**Density, mean nearest-neighbour distance and formation energy computed for crystals of space group P3m1**

This table contains calculated values of the density, mean nearest-neighbour distance and formation energy for 12 crystals of space group P3m1. The calculations were made with LDA in SIESTA.

```
crystal	density (g/cm³)	mean nearest-neighbour distance (Å)	formation energy (eV/atom)
Hf2MoSnS8	5.817	2.498	-1.22
TaWN2	13.543	1.956	-0.93
Zn6TeSe5	5.614	2.429	-0.51
AlGe2SbSe5	5.621	2.694	-0.42
W2TeSe3	9.719	2.567	-0.41
Ga3InAsN3	6.238	2.034	-0.40
CdCu3S4	4.958	2.241	-0.35
Cu5AuBr6	6.215	2.396	-0.33
AlInSbAs	4.982	2.549	-0.21
Bi8TeSe3	9.143	3.026	-0.15
TaPC2	7.627	1.934	0.42
GeSn8C7	6.703	2.209	0.83
```

The highest formation energy in the table is found for GeSn8C7 (0.83 eV/atom), the lowest for Hf2MoSnS8 (-1.22 eV/atom). Sorting by the mean nearest-neighbour distance does not bring the formation energy into any recognisable order. CdCu3S4 and GeSn8C7 have nearly the same mean nearest-neighbour distance (2.241 Å and 2.209 Å), but their formation energy differs clearly (-0.35 eV/atom and 0.83 eV/atom).